The following values are calculated, not measured: density, volume per atom and minimum optical phonon frequency for 6 crystals that contain nitrogen, obtained with optB86b-vdW in VASP 6.6.1.

| crystal | density (g/cm³) | volume per atom (Å³) | min. optical phonon at Γ (cm⁻¹) |
|---|---|---|---|
| YScN2 (P4/mmm) | 5.16 | 13.0 | -143.51 |
| ScInN2 (R-3m) | 6.46 | 12.1 | 134.03 |
| ZrHfN2 (P-6m2) | 10.51 | 11.8 | 155.27 |
| Sc2AlN3 (I4/mmm) | 4.19 | 10.5 | 116.65 |
| Sc2AlN3 (P-3m1) | 4.25 | 10.4 | 184.75 |
| TaVN2 (P-6m2) | 11.18 | 9.6 | 176.17 |

The volume per atom ranges from 9.6 Å³ for TaVN2 to 13.0 Å³ for YScN2. As a rule, though not without exceptions, a larger volume per atom goes together with a lower minimum optical phonon frequency in this table. This does not hold for ScInN2 and Sc2AlN3 (I4/mmm). Although the volume per atom of ScInN2 is larger (12.1 Å³ compared with 10.5 Å³), its minimum optical phonon frequency is higher (134.03 cm⁻¹ compared with 116.65 cm⁻¹). Any negative entry among the phonon frequencies represents an imaginary mode. Its presence means that this form of the structure is not stable.